The volume per atom, density and formation energy below were calculated for 8 crystals of three elements with LDA, using SIESTA. The mean atomic mass is not a calculated result. It follows from the formula.

| crystal | structure | volume per atom (Å³) | density (g/cm³) | mean atomic mass (u) | formation energy (eV/atom) |
|---|---|---|---|---|---|
| Pt2TeSe3 | P2/m | 21.09 | 9.91 | 125.78 | -0.298 |
| GaIn4N5 | R3m | 14.49 | 6.87 | 59.90 | -0.398 |
| Ti2CuRu | P2_1/m | 13.94 | 7.75 | 65.09 | -0.212 |
| VSnO2 | R-3m | 13.08 | 6.40 | 50.41 | -1.984 |
| CdCu2O4 | I4_1/amd | 11.39 | 6.32 | 43.36 | -0.819 |
| ZnRh2O4 | spinel | 10.68 | 7.44 | 47.89 | -1.374 |
| ScGa3O6 | Cm | 10.30 | 5.64 | 35.01 | -2.610 |
| WSiO4 | I4_1md | 9.23 | 8.28 | 45.99 | -2.644 |

A higher mean atomic mass tends to go with a higher density. Against this tendency, the mean atomic mass of GaIn4N5 exceeds that of WSiO4 (59.90 u against 45.99 u), while its density is lower: 6.87 g/cm³ against 8.28 g/cm³. GaIn4N5 is less dense than WSiO4 despite heavier atoms, because its atoms take up more room: 14.49 Å³ per atom against 9.23 Å³. Density is the mean atomic mass divided by the volume per atom, so the extra room outweighs the extra mass. The 5 entries that contain oxygen average 6.82 g/cm³ in density, against 8.18 g/cm³ for all other entries. The density is highest for Pt2TeSe3, at 9.91 g/cm³, and lowest for ScGa3O6, at 5.64 g/cm³. As a rule, LDA slightly underestimates volumes and so slightly overestimates densities.